For 11 crystals of two elements I computed minimum direct gap, volume per atom and density at the PBE level in VASP 6.6.1. The table gives the values. The column with the mean atomic mass comes from the formulas, not from the calculations.

| crystal | structure | minimum direct gap (eV) | volume per atom (Å³) | mean atomic mass (u) | density (g/cm³) |
|---|---|---|---|---|---|
| MgF2 | Pa-3 | 6.7 | 10.4 | 20.77 | 3.3 |
| CO2 | P4_32_12 | 6.7 | 7.8 | 14.67 | 3.1 |
| LiBr | NiAs type | 4.9 | 20.8 | 43.42 | 3.5 |
| AgBr | zinc blende | 1.1 | 31.4 | 93.89 | 5.0 |
| Au2O3 | Fdd2 | 1.1 | 13.9 | 88.39 | 10.6 |
| MgS2 | R-3m | 1.1 | 20.9 | 29.48 | 2.3 |
| GeS2 | P6_222 | 0.8 | 30.3 | 45.58 | 2.5 |
| Si2Ge3 | R3m | 0.4 | 22.3 | 54.81 | 4.1 |
| SiSn | R3m | 0.4 | 27.9 | 73.40 | 4.4 |
| Si7Sn | Amm2 | 0.3 | 22.1 | 39.41 | 3.0 |
| Si7Ge9 | P3m1 | 0.3 | 22.1 | 53.14 | 4.0 |

- The largest volume per atom in the table belongs to AgBr (31.4 Å³), the smallest to CO2 (7.8 Å³).
- Sorting by mean atomic mass shows a tendency: the crystals with a higher mean atomic mass mostly have a larger volume per atom.
- This does not hold for Au2O3 and GeS2. Although Au2O3 has the higher mean atomic mass (88.39 u against 45.58 u), its volume per atom of 13.9 Å³ is smaller than that of GeS2, 30.3 Å³.